Using PW91 as implemented in GPAW, we obtain the minimum direct gap and effective hole mass of 8 crystals that contain indium, shown in the table. The calculations start from structures relaxed with PBE. Unlike the other columns, the mean atomic mass comes directly from the formula rather than from the calculations.

| crystal | structure | minimum direct gap (eV) | hole mass (mₑ) | mean atomic mass (u) |
|---|---|---|---|---|
| Sc2GaInS6 | P-3m1 | 0.369 | 0.164 | 46.7 |
| AlGa5In2N8 | P3m1 | 0.557 | 0.563 | 44.8 |
| Sc5In3N8 | Pmm2 | 1.015 | 0.677 | 42.6 |
| Ga3InO6 | R3 | 2.004 | 1.549 | 42.0 |
| AlGa2InO6 | Cm | 1.736 | 5.525 | 37.7 |
| Sc5AlIn2N8 | P3m1 | 1.496 | 0.970 | 37.1 |
| Sc2GaInO6 | P-3m1 | 2.014 | 0.689 | 37.0 |
| Al2GaInO6 | R3 | 3.114 | 1.829 | 33.5 |

The data show a broad trend in which the effective hole mass is larger where the minimum direct gap is larger. The tendency does not hold for Sc2GaInO6 and AlGa2InO6. With a minimum direct gap of 2.014 eV, Sc2GaInO6 exceeds AlGa2InO6 (1.736 eV) in this respect, but its effective hole mass of 0.689 mₑ is smaller than that of AlGa2InO6, which is 5.525 mₑ. For the 4 crystals that contain oxygen, we find a mean effective hole mass of 2.398 mₑ. The remaining crystals average 0.594 mₑ.